Table of mean nearest-neighbour distance and work function for a set of films that contain molybdenum

Calculations with PBE in the unnamed code have now been completed for 18 films that contain molybdenum, and the table presents the resulting mean nearest-neighbour distance and work function.

<table>
<tr><th>crystal</th><th>crystal structure</th><th>film</th><th>mean nearest-neighbour distance (Å)</th><th>work function (eV)</th></tr>
<tr><td>W5Mo(010)</td><td>Cmmm</td><td>6.8 Å</td><td>2.6971</td><td>4.833</td></tr>
<tr><td>TaMo(100)</td><td>Cmmm</td><td>8.1 Å</td><td>2.6733</td><td>3.865</td></tr>
<tr><td>NbW2Mo4(001)</td><td>–</td><td>10 Å, Nb at the surface</td><td>2.6638</td><td>3.421</td></tr>
<tr><td>TaWMo(10-10)</td><td>–</td><td>8 Å, Mo at the surface</td><td>2.6109</td><td>4.035</td></tr>
<tr><td>WMoSi2Ge2(010)</td><td>Cm</td><td>9.8 Å</td><td>2.6044</td><td>4.745</td></tr>
<tr><td>Nb3Re4Mo11(100)</td><td>–</td><td>8 Å, Re at the surface</td><td>2.5690</td><td>4.414</td></tr>
<tr><td>TaW2MoSi8(100)</td><td>–</td><td>9 Å, Ta at the surface</td><td>2.5609</td><td>4.099</td></tr>
<tr><td>NbW2MoSi8(100)</td><td>–</td><td>9 Å, Nb at the surface</td><td>2.5608</td><td>4.023</td></tr>
<tr><td>W2MoSi4Ge2(110)</td><td>Imm2</td><td>9.3 Å</td><td>2.5516</td><td>4.607</td></tr>
<tr><td>WMo3Si2Ge2(100)</td><td>–</td><td>10 Å, W at the surface</td><td>2.5193</td><td>4.357</td></tr>
<tr><td>VMo3Si2Ge2(100)</td><td>–</td><td>10 Å, V at the surface</td><td>2.5042</td><td>4.139</td></tr>
<tr><td>MoP(11-20)</td><td>WC type</td><td>8.1 Å</td><td>2.4199</td><td>4.556</td></tr>
<tr><td>Co6MoSi6(10-11)</td><td>P6/mmm</td><td>3.7 Å</td><td>2.2320</td><td>4.756</td></tr>
<tr><td>Ta3Mo3N4(110)</td><td>P4mm</td><td>6.5 Å</td><td>2.0926</td><td>3.621</td></tr>
<tr><td>MoC(11-20)</td><td>WC type</td><td>5.8 Å</td><td>2.0914</td><td>4.241</td></tr>
<tr><td>HfTa2Mo2C5(110)</td><td>C2/m</td><td>5.9 Å</td><td>2.0346</td><td>3.873</td></tr>
<tr><td>Ti2Mo2CN(100)</td><td>I-4m2</td><td>4.2 Å</td><td>2.0262</td><td>3.877</td></tr>
<tr><td>WMoN2(11-20)</td><td>P3m1</td><td>8.8 Å</td><td>1.9930</td><td>4.160</td></tr>
</table>

The data do not show any evident connection between the work function and the mean nearest-neighbour distance. Although the work function of TaMo(100) (3.865 eV) is close to that of HfTa2Mo2C5(110) (3.873 eV), their mean nearest-neighbour distances differ markedly, at 2.6733 Å and 2.0346 Å. The values of work function are bounded by those of W5Mo(010) and NbW2Mo4(001), at 4.833 eV and 3.421 eV respectively.